Calculations with r2SCAN+rVV10 in the unnamed plane-wave code provide the energy above the bulk, minimum direct gap, effective hole mass and effective electron mass of 9 sheets that contain oxygen, which are given in the table below.

```
crystal            form  energy above the bulk (J/m²)  minimum direct gap (eV)  hole mass (mₑ)  electron mass (mₑ)
ZnPbO2     single layer                          0.35                    3.651           0.550                0.45
V2O5       single layer                          0.47                    2.756           3.412                2.53
MgMn2O8    single layer                          0.34                    2.096           2.007                5.17
WMoO6      single layer                          0.43                    2.631           1.152                0.54
W4S3O5         2 layers                          0.32                    1.439           0.816                0.37
ZnGeSn2O4  single layer                          0.39                    2.736           4.704                1.98
V2MoO8         2 layers                          0.54                    1.505           6.939                1.08
MoO3           3 layers                          0.42                    3.152           1.155                0.68
TiGeO3     single layer                          0.25                    2.313           1.254                5.51
```

The effective hole mass is largest for V2MoO8, at 6.939 mₑ, and smallest for ZnPbO2, at 0.550 mₑ. As the effective hole mass increases, the effective electron mass mostly increases too. Not every pair follows this pattern. For V2MoO8 the effective hole mass is 6.939 mₑ and for TiGeO3 it is 1.254 mₑ, so V2MoO8 has the larger effective hole mass, yet the effective electron mass of V2MoO8, 1.08 mₑ, is smaller than the 5.51 mₑ of TiGeO3.